Here are 9 crystals of four elements. The columns show mean nearest-neighbour distances. These are calculated values. The method is SevenNet-l3i5, and the program is SevenNet. The mean atomic mass is known from the formula alone. The calculations do not produce it.

```
crystal            mean atomic mass (u)  mean nearest-neighbour distance (Å)
Hf2TiSiO8 (Imm2)                  46.74                               1.8918
AlGaIn2O6 (P-6m2)                 42.23                               1.9839
ScAlGaN3 (Cmcm)                   30.61                               2.0275
BaSc2SnO6 (R32)                   44.19                               2.0702
YScAl2N4 (Pmm2)                   30.48                               2.1082
TaFeGe2O6 (Fm-3m)                 47.80                               2.1311
Nb2WCN2 (Imm2)                    68.28                               2.1904
NbCo3Ru3Mo (Pm)                   83.61                               2.5671
Cs2LiScCl6 (R-3m)                 53.04                               2.7593
```

- A larger mean nearest-neighbour distance mostly goes with a higher mean atomic mass. The link is not strict.
- An exception is YScAl2N4 compared with Hf2TiSiO8. Its mean nearest-neighbour distance is larger: 2.1082 Å versus 1.8918 Å. Its mean atomic mass is lower: 30.48 u versus 46.74 u.
- Cs2LiScCl6 has the largest mean nearest-neighbour distance in the table, at 2.7593 Å. Hf2TiSiO8 has the smallest, at 1.8918 Å.